Density, elastic constant C12, density of states near the Fermi level and elastic constant C33 for a set of crystals that contain niobium

Below, 7 crystals that contain niobium are listed together with their density, elastic constant C12, density of states near the Fermi level and elastic constant C33. All values were computed in the unnamed plane-wave code with PBEsol.

| crystal | density (g/cm³) | C12 (GPa) | DOS within 0.2 eV of the Fermi level (states/eV per atom) | C33 (GPa) |
|---|---|---|---|---|
| Nb3Al5 (P4/mmm) | 5.344 | 154.9 | 0.5 | 199 |
| HfNb2 (P-3m1) | 10.813 | 155.7 | 1.5 | 192 |
| TaNbMo (P3m1) | 12.234 | 173.9 | 0.9 | 259 |
| TaNb7 (I4/mmm) | 9.845 | 186.2 | 1.5 | 271 |
| Nb4VC2N3 (P-6m2) | 7.749 | 207.4 | 0.5 | 796 |
| NbAlAgRu (I-4m2) | 8.816 | 217.0 | 1.0 | 219 |
| HfNbVN3 (I4mm) | 9.740 | 280.2 | 0.5 | 515 |

Nb4VC2N3 and HfNb2 mark the two ends of the elastic constant C33 range, at 796 GPa and 192 GPa respectively. A higher elastic constant C33 is, for most entries, accompanied by a higher elastic constant C12. The trend does not hold for TaNb7 and NbAlAgRu. Although the elastic constant C33 of TaNb7, 271 GPa, is higher than that of NbAlAgRu, 219 GPa, the elastic constant C12 of TaNb7 (186.2 GPa) is lower than that of NbAlAgRu (217.0 GPa).